Mean nearest-neighbour distance and net spin moment per atom across films that contain iron

Here are mean nearest-neighbour distance and net spin moment per atom for 11 films that contain iron. All values come from LDA calculations run in SIESTA 5.4.2.

| crystal | crystal structure | film | mean nearest-neighbour distance (Å) | net moment per atom (μB) |
|---|---|---|---|---|
| Fe2NiRu(110) | – | 8 Å, Ni at the surface | 2.38 | 1.8 |
| FeCu3(110) | – | 10 Å, Fe at the surface | 2.44 | 0.8 |
| Fe2RuOs(110) | – | 8 Å, Os at the surface | 2.50 | 1.0 |
| AlFeRh2(110) | – | 8 Å, Fe at the surface | 2.50 | 0.9 |
| MnFe2Co3(010) | – | 12 Å, Mn at the surface | 2.36 | 2.1 |
| Fe2RhRu(110) | – | 8 Å, Rh at the surface | 2.48 | 1.6 |
| FeRu(110) | – | 8 Å, Ru at the surface | 2.47 | 1.3 |
| Al5Fe2Ni7(110) | – | 14 Å, Fe at the surface | 2.41 | 0.5 |
| FeNi(110) | P4/mmm | 7.0 Å | 2.39 | 1.6 |
| Fe4Co(001) | I4/mmm | 14.1 Å | 2.37 | 2.3 |
| FeCo(010) | – | 12 Å, Fe at the surface | 2.37 | 2.1 |

On the whole, crystals with a larger net spin moment per atom have a smaller mean nearest-neighbour distance, though not every pair follows this. Compare Fe2RuOs(110) with Al5Fe2Ni7(110): net spin moment per atom is 1.0 μB and 0.5 μB, mean nearest-neighbour distance is 2.50 Å and 2.41 Å. So Fe2RuOs(110) has the larger net spin moment per atom but the larger mean nearest-neighbour distance. Same story for Fe2RhRu(110) versus FeCu3(110). The net spin moment per atom of Fe2RhRu(110) is larger, 1.6 μB compared with 0.8 μB, but its mean nearest-neighbour distance is larger, at 2.48 Å against 2.44 Å for FeCu3(110).